## The effective hole mass, lattice parameter c and mean nearest-neighbour distance of crystals with the wurtzite structure

The table below lists the effective hole mass, lattice parameter c and mean nearest-neighbour distance of 8 crystals with the wurtzite structure, all calculated with rSCAN in GPAW 26.7.0.

```
crystal	hole mass (mₑ)	c (Å)	mean nearest-neighbour distance (Å)
AlN	0.7	4.9791	1.888
BN	0.7	4.1978	1.557
AlP	0.5	6.3471	2.368
GaN	0.4	5.2262	1.964
CdS	0.4	6.7527	2.538
BP	0.3	5.2907	1.957
GaP	0.3	6.3646	2.369
InP	0.2	6.8348	2.551
```

As a general trend, a crystal with a larger mean nearest-neighbour distance tends to have a larger lattice parameter c too. The trend does not hold for GaN and BP. Although the mean nearest-neighbour distance of GaN is larger (1.964 Å against 1.957 Å), its lattice parameter c of 5.2262 Å is smaller than the 5.2907 Å of BP. Consider BN 1.557 Å, AlN 1.888 Å, GaN 1.964 Å. Here a single element moves down its group, and with each step the mean nearest-neighbour distance becomes larger. The largest mean nearest-neighbour distance in the table belongs to InP, at 2.551 Å, and the smallest to BN, at 1.557 Å.